## Calculated electron affinity, ionisation energy and band gap of single layers

Calculations with PBE in VASP 6.6.1 provided the electron affinity, ionisation energy and band gap of the 15 single layers listed here. All calculations start from structures relaxed with PBE+D3(BJ).

| crystal | electron affinity (eV) | ionisation energy (eV) | band gap (eV) |
|---|---|---|---|
| Hg6Si2O7 | 3.5 | 5.65 | 2.188 |
| ZnCdCl4 | 3.7 | 7.84 | 4.098 |
| Ga3Se2S | 3.8 | 5.95 | 2.151 |
| CdI2 | 3.8 | 6.27 | 2.437 |
| WMoS4 | 4.0 | 5.77 | 1.796 |
| MoS2 | 4.1 | 5.89 | 1.789 |
| As2Se3 | 4.3 | 5.11 | 0.770 |
| PtSnSe4 | 4.5 | 5.89 | 1.423 |
| TiPtSnSe6 | 4.8 | 5.30 | 0.470 |
| ZrHfSe4 | 5.1 | 5.48 | 0.391 |
| TiPbI3Cl3 | 5.1 | 6.32 | 1.193 |
| Sn3Se2S4 | 5.2 | 6.14 | 0.969 |
| ZrS2 | 5.3 | 6.38 | 1.089 |
| TiSe2 | 5.6 | 6.05 | 0.493 |
| ZrSnN2Cl2 | 5.7 | 7.05 | 1.399 |

The band gap ranges from 0.391 eV for ZrHfSe4 to 4.098 eV for ZnCdCl4. In general, the band gap is smaller where the electron affinity is larger.

ZrSnN2Cl2 and TiPtSnSe6 run against this tendency. The electron affinity is 5.7 eV for ZrSnN2Cl2 and 4.8 eV for TiPtSnSe6, but the band gap of ZrSnN2Cl2, 1.399 eV, is larger than that of TiPtSnSe6, 0.470 eV. Of the crystals in the table, 7 contain selenium. Their mean band gap is 0.952 eV, while the others average 1.999 eV.